The following values of density of states near the Fermi level, c-axis Drude plasma energy, c-axis product of resistivity and mean free path and volume per atom were obtained by calculation for 6 crystals that contain aluminium. All calculations used PBEsol as implemented in the unnamed plane-wave code.

```
crystal   structure  DOS within 0.2 eV of the Fermi level (states/eV per atom)  c-axis Drude plasma energy (eV)  c-axis product of resistivity and mean free path (×10⁻¹⁶ Ω m²)  volume per atom (Å³)
NbAlCN         P3m1                                                      0.631                            2.693                                                          16.952                  12.4
Ti2AlRu3     P4/mmm                                                      0.434                            4.890                                                           9.321                  13.8
TiTa2Al      P4/mmm                                                      1.073                            5.069                                                           7.282                  16.6
TiAlNiIr       P4mm                                                      0.819                            5.415                                                           8.388                  13.3
AlRhRuW        P4mm                                                      0.592                            5.762                                                           8.930                  13.8
Al2Ge        I4/mcm                                                      0.387                            9.075                                                           7.037                  18.1
```

- The volume per atom ranges from 12.4 Å³ for NbAlCN to 18.1 Å³ for Al2Ge.
- As a tendency, the crystals whose c-axis product of resistivity and mean free path is larger show a smaller volume per atom.
- Against the tendency, Ti2AlRu3 shows a larger c-axis product of resistivity and mean free path than TiAlNiIr (9.321 ×10⁻¹⁶ Ω m² against 8.388 ×10⁻¹⁶ Ω m²) together with a larger volume per atom (13.8 Å³ against 13.3 Å³).